**Distance to the site's neighbours and substitution energy for a set of point defects in crystals that contain aluminium**

Below are distance to the site's neighbours and substitution energy of 10 point defects in crystals that contain aluminium, calculated with r2SCAN using VASP 6.6.1.

```
crystal     crystal structure                      defect  mean distance to neighbours (Å)  substitution energy (eV)
Al2Pt            antifluorite  Zn-doped, cell of 24 atoms                             2.60                      0.88
AlGa3In2N6               P3m1   C-doped, cell of 36 atoms                             1.98                      3.87
TiAl3                  I4/mmm  Nb-doped, cell of 36 atoms                             2.82                     −0.18
Al4CuIr                  I422  Zn-doped, cell of 24 atoms                             2.95                      0.57
AlRu2Mo               Heusler  Ga-doped, cell of 32 atoms                             2.64                      0.75
KAlSiO4                  P31c  Ge-doped, cell of 42 atoms                             1.74                      3.97
Al3Pt2                  P-3m1  Ge-doped, cell of 30 atoms                             2.82                      1.46
AlGa2AsP2                P3m1  Si-doped, cell of 24 atoms                             2.35                      1.82
Al2PtRu               Heusler  Cu-doped, cell of 32 atoms                             2.56                      2.10
AlB2                   P6/mmm  Sn-doped, cell of 24 atoms                             2.53                      3.92
```

Of all entries, Zn-doped Al4CuIr has the largest distance to the site's neighbours (2.95 Å) and Ge-doped KAlSiO4 the smallest (1.74 Å). Crystals with a higher substitution energy mostly have a smaller distance to the site's neighbours. Compare Ge-doped Al3Pt2 with Ga-doped AlRu2Mo. Ge-doped Al3Pt2 has the higher substitution energy, 1.46 eV against 0.75 eV, and still its distance to the site's neighbours of 2.82 Å is larger than the 2.64 Å of Ga-doped AlRu2Mo. C-doped AlGa3In2N6 and Sn-doped AlB2 have nearly the same substitution energy, 3.87 eV and 3.92 eV, but clearly different distances to the site's neighbours, 1.98 Å and 2.53 Å.

The energies assume neutral defects and atoms exchanged with the pure elements.